Calculations with PBE+D3(BJ), carried out in GPAW 26.7.0, provided the electron affinity, ionisation energy and minimum direct gap of the 11 films that contain antimony given in the table. All calculations were performed on structures previously relaxed with PBEsol.

```
crystal           crystal structure    film  electron affinity (eV)  ionisation energy (eV)  minimum direct gap (eV)
KMgSb(10-10)                 P6_3mc   4.2 Å                   2.594                   3.469                      1.5
LiSbTe2(11-20)                 R-3m   8.5 Å                   3.815                   4.489                      1.0
BiSb3Te5Se(010)                  Cm   4.3 Å                   3.257                   4.504                      1.3
NaSbTe2(11-20)                 R-3m  10.9 Å                   3.954                   4.507                      0.6
AlGaInSb3(010)                 Imm2   8.9 Å                   3.993                   4.615                      0.6
Sb4Te5Se(010)                    Cm   8.5 Å                   3.852                   4.615                      0.9
LiSbS2(001)                    C2/c   5.5 Å                   3.924                   4.633                      0.7
AlIn4Sb3As2(010)                 Cm   4.5 Å                   3.419                   4.816                      1.6
Ga3SbAsP(11-20)                P3m1   6.1 Å                   4.652                   4.896                      0.4
AlInSbAs(11-20)                 R3m   8.6 Å                   4.001                   4.904                      1.1
Al3Sb2As(11-20)                P3m1  10.6 Å                   4.395                   4.946                      0.8
```

The electron affinities and minimum direct gaps in the table are broadly anticorrelated: crystals with a larger electron affinity mostly show a smaller minimum direct gap. An exception to this trend is AlInSbAs(11-20): its electron affinity is larger than that of LiSbS2(001) (4.001 eV vs 3.924 eV), yet its minimum direct gap is larger (1.1 eV vs 0.7 eV). The minimum direct gap is largest for AlIn4Sb3As2(010) (1.6 eV) and smallest for Ga3SbAsP(11-20) (0.4 eV).